Minimum optical phonon frequency and lattice parameter a of crystals of space group Pm-3m that contain nitrogen

Listed are 15 crystals of space group Pm-3m that contain nitrogen together with their minimum optical phonon frequency and lattice parameter a. The values were calculated in MACE with MACE-MPA-0.

```
crystal  min. optical phonon at Γ (cm⁻¹)  a (Å)
Sc3InN                             137.1  4.476
Ca3PN                              106.0  4.741
HfCr3N4                            102.9  4.270
Hf3CrN4                            102.4  4.468
Er3InN                              87.6  4.773
La3YN                               59.5  5.228
La3InN                              43.4  5.116
Sr3PN                              −45.1  5.078
Ba3PN                              −60.1  5.385
TiNb3N4                           −111.6  4.402
Cr4CN3                            −134.9  4.034
TiIn3N4                           −177.7  4.631
TaNb3N4                           −186.3  4.454
Pb3PN                             −234.7  4.961
Nb3AlN4                           −334.9  4.406
```

Of all entries, the minimum optical phonon frequency is highest for Sc3InN and lowest for Nb3AlN4, the values being 137.1 cm⁻¹ and −334.9 cm⁻¹ respectively. Within this table, the minimum optical phonon frequency and the lattice parameter a show no clear relation to each other. A mean minimum optical phonon frequency of −210.9 cm⁻¹ is found for the 3 entries that contain niobium, compared with −1.1 cm⁻¹ for the rest of the table. For Ca3PN 106.0 cm⁻¹, Sr3PN −45.1 cm⁻¹, Ba3PN −60.1 cm⁻¹, which differ only by one element moving down a group of the periodic table, the minimum optical phonon frequency is smaller at each successive step.

The phonon frequencies are listed in the table. By convention, an imaginary frequency is given as a negative number, and any such frequency shows that the structure is unstable in this form.